Table of calculated density and volume per atom: crystals that contain oxygen

The values in this table come from SevenNet-0 calculations in SevenNet and cover the density and volume per atom of 10 crystals that contain oxygen.

| crystal | structure | density (g/cm³) | volume per atom (Å³) |
|---|---|---|---|
| HfTa3O8 | Pmmm | 9.60 | 12.24 |
| Ag3AsO4 | P-43n | 6.30 | 15.24 |
| Zr6SnPbO8F12 | F-43m | 6.02 | 12.10 |
| AlIn3O6 | Cm | 6.00 | 12.93 |
| Fe2SeI2O | P4mm | 5.53 | 23.04 |
| LiTi2BiO6 | Pmm2 | 4.94 | 13.70 |
| CaZnFe4O8 | R3m | 4.59 | 11.81 |
| Al2Ga2SiO8 | Cm | 4.32 | 10.34 |
| MgGeO3 | C2/m | 4.26 | 11.29 |
| SnSiO4 | P6_3mc | 2.55 | 22.85 |

Sorting by volume per atom leaves the density without a recognizable pattern. Density is the mean atomic mass divided by the volume per atom. With the mass in u and the volume in Å³, multiplying by 1.6605 gives the density in g/cm³. A close match in volume per atom (23.04 Å³ for Fe2SeI2O, 22.85 Å³ for SnSiO4) comes with a clear difference in density (5.53 g/cm³ for Fe2SeI2O, 2.55 g/cm³ for SnSiO4).